**Calculated distance to the site's neighbours and change in volume per atom for point defects in crystals that contain gallium**

Here are 19 point defects in crystals that contain gallium with their distance to the site's neighbours and change in volume per atom, calculated with SevenNet-0 using SevenNet.

```
crystal,crystal structure,defect,mean distance to neighbours (Å),change in volume (%)
Ga3Pt2,P-3m1,"Ni-doped, cell of 30 atoms",2.66,-1.393
NbGaO4,C2/m,"Al-doped, cell of 36 atoms",1.94,-1.020
GaCuHg2S4,I-4,10% Ag,2.56,-0.656
Al5Ga3N8,P3m1,16.7% Si,1.87,-0.634
AlGaAsN,R3m,"S-doped, cell of 28 atoms",2.39,-0.612
Al3Ga4As5P2,R3m,"Si-doped, cell of 42 atoms",2.42,-0.336
Al3Ga2,C2/m,"Li-doped, cell of 30 atoms",2.90,-0.253
GaInSbAs,R3m,"Cd-doped, cell of 28 atoms",2.72,-0.239
Ga2Te5,I4/m,12.5% Zn,2.71,-0.130
Sr6GaN5,P6_3/mcm,"O-doped, cell of 24 atoms",1.97,0.014
AlGa2P3,P3m1,"Ge-doped, cell of 24 atoms",2.42,0.088
AlGaInN3,P3m1,"Cd-doped, cell of 36 atoms",2.19,0.180
V3Ga,Pm-3n,"Al-doped, cell of 32 atoms",2.67,0.202
Al2GaInN4,P-42m,"Ti-doped, cell of 32 atoms",1.96,0.673
ScAl2GaN4,Pm,"12.5% O, +1.6% biaxial strain in the (001) plane",2.05,0.806
Sc2AlGaIn2N6,Pmm2,"Hg-doped, cell of 24 atoms",2.40,0.917
GaAlN2,P3m1,"O-doped, cell of 32 atoms",2.03,0.938
Ga3InAs4,P-43m,"Cd-doped, cell of 32 atoms",2.65,1.500
GaNi,CsCl type,"Pb-doped, cell of 32 atoms",2.70,3.378
```

Between the change in volume per atom and the distance to the site's neighbours there is no clear connection in these results. The largest change in volume per atom belongs to Pb-doped GaNi (3.378 %), while Ni-doped Ga3Pt2 has the smallest (-1.393 %).